Computed data for films that contain nitrogen: electron affinity and ionisation energy

For 8 films that contain nitrogen, the table gives the electron affinity and ionisation energy as calculated with RPBE in GPAW. Prior to these calculations, the structures were relaxed with LDA.

\begin{tabular}{lrrrr}
\hline
crystal & crystal structure & film & electron affinity (eV) & ionisation energy (eV) \\
\hline
YScAl2N4(110) & – & 8 Å, Y at the surface & 1.56 & 1.688 \\
LuScAl2N4(110) & – & 8 Å, Lu at the surface & 1.68 & 2.155 \\
ScAlN2(110) & – & 8 Å, Sc at the surface & 1.97 & 3.356 \\
ScInN2(010) & Pmmn & 9.0 Å & 2.37 & 3.930 \\
GaInAsN(11-20) & R3m & 7.1 Å & 4.18 & 4.398 \\
Os2P2NCl(010) & Pc & 5.6 Å & 4.54 & 4.652 \\
ScAl2GaN4(110) & – & 8 Å, Ga at the surface & 3.36 & 4.725 \\
Si2N2O(010) & Cmc2\_1 & 8.2 Å & 3.23 & 6.375 \\
\hline
\end{tabular}

Where the ionisation energy is higher, the electron affinity is mostly larger as well. Si2N2O(010) runs against this tendency: its ionisation energy is higher than that of GaInAsN(11-20) (6.375 eV vs. 4.398 eV), but its electron affinity is smaller (3.23 eV vs. 4.18 eV). In the table, the largest electron affinity belongs to Os2P2NCl(010) (4.54 eV) and the smallest electron affinity to YScAl2N4(110) (1.56 eV). For the 5 crystals that contain scandium, the mean electron affinity is 2.19 eV, compared with 3.98 eV for the rest.